## Mean nearest-neighbour distance and surface energy of films that contain silver, calculated

We calculated mean nearest-neighbour distance and surface energy for 12 films that contain silver. The runs used PET-OMAD-S in UPET 0.3.1. Results are in the table.

| crystal | crystal structure | film | mean nearest-neighbour distance (Å) | surface energy (J/m²) |
|---|---|---|---|---|
| Ti2CuAg(110) | P4mm | 8.9 Å | 2.598 | 1.84 |
| Ni2AgSn(110) | Heusler | 4.3 Å | 2.578 | 1.17 |
| ZnAg3(111) | Cu3Au type | 4.6 Å | 2.786 | 0.96 |
| MgAg2(001) | Cmcm | 11.9 Å | 2.830 | 0.91 |
| MgAg(10-10) | R-3m | 4.3 Å | 2.771 | 0.89 |
| AgP2(001) | P2_1/c | 3.6 Å | 2.222 | 0.82 |
| AgAu2Sn(11-20) | P-6m2 | 4.2 Å | 2.702 | 0.78 |
| CdAgSb(110) | half-Heusler | 9.3 Å | 2.799 | 0.59 |
| InAg(11-20) | P3m1 | 7.8 Å | 2.780 | 0.57 |
| InAgSn(11-20) | P3m1 | 6.9 Å | 2.791 | 0.51 |
| In2AgAsSe2(100) | I-4m2 | 10.7 Å | 2.589 | 0.43 |
| CuAgBr2(11-20) | R3m | 8.1 Å | 2.431 | 0.06 |

- Ti2CuAg(110) has the highest surface energy in the table, at 1.84 J/m². CuAgBr2(11-20) has the lowest, at 0.06 J/m².
- The surface energy does not follow the mean nearest-neighbour distance in any clear way in this set.
- Mean surface energy: 0.50 J/m² for the 3 crystals that contain indium, 0.89 J/m² for the rest.
- Compare Ni2AgSn(110) and In2AgAsSe2(100). Mean nearest-neighbour distance: 2.578 Å and 2.589 Å, almost equal. Surface energy: 1.17 J/m² and 0.43 J/m², clearly apart.